Computed surface energy and maximum atomic spin moment across films with (110) faces

Here we compare surface energy and maximum atomic spin moment for 9 films with (110) faces. The values come from calculations with LDA, run in VASP.

```
crystal       crystal structure    film  surface energy (J/m²)  max. spin moment of an atom (μB)
MnCrGa2(110)            Heusler   8.2 Å                   1.85                              2.52
MnRh(110)             CsCl type  12.5 Å                   2.43                              3.46
Cr3Te(110)                Fm-3m   8.3 Å                   1.29                              1.04
FeCo(110)             CsCl type   3.9 Å                   2.75                              2.65
Fe3CoB2(110)               Fmm2   8.8 Å                   3.43                              2.39
TiMnCo2(110)            Heusler   4.0 Å                   2.50                              2.61
Fe2CoNi(110)             P4/mmm   8.1 Å                   2.42                              2.74
In2CoNi(110)             P4/mmm   8.6 Å                   1.29                              0.37
MnS(110)              rock salt   8.5 Å                   1.02                              3.58
```

Compare the two ends. MnS(110) shows the largest maximum atomic spin moment, 3.58 μB. In2CoNi(110) shows the smallest maximum atomic spin moment, 0.37 μB. No clear link between maximum atomic spin moment and surface energy appears here.